Calculated basal-plane lattice thermal conductivity at 300 K and electronic permittivity of crystals that contain nitrogen

The table below gives calculated values of the basal-plane lattice thermal conductivity at 300 K and electronic permittivity for 9 crystals that contain nitrogen. All calculations used PBEsol as implemented in Quantum ESPRESSO.

```
crystal,basal-plane lattice thermal conductivity at 300 K (W/(m K)),electronic relative permittivity
ScGaInN3 (P3m1),6,9.398
ScGaN2 (R-3m),12,8.940
ScInN2 (I4_1/amd),12,9.489
YAlN2 (P3m1),25,6.254
InBN2 (I-42d),29,7.040
ScInN2 (I-42d),31,6.773
ZnGeN2 (I-42d),59,6.138
ScInN2 (P3m1),66,6.903
BN (wurtzite),716,4.635
```

Crystals with a higher electronic permittivity tend to have a lower basal-plane lattice thermal conductivity at 300 K. Exceptions do occur. ScInN2 (P3m1) has a higher electronic permittivity than YAlN2 (6.903 against 6.254), yet its basal-plane lattice thermal conductivity at 300 K is higher (66 W/(m K) against 25 W/(m K)). Averaged over the 5 crystals that contain scandium, the electronic permittivity is 8.301. The remaining ones average 6.017.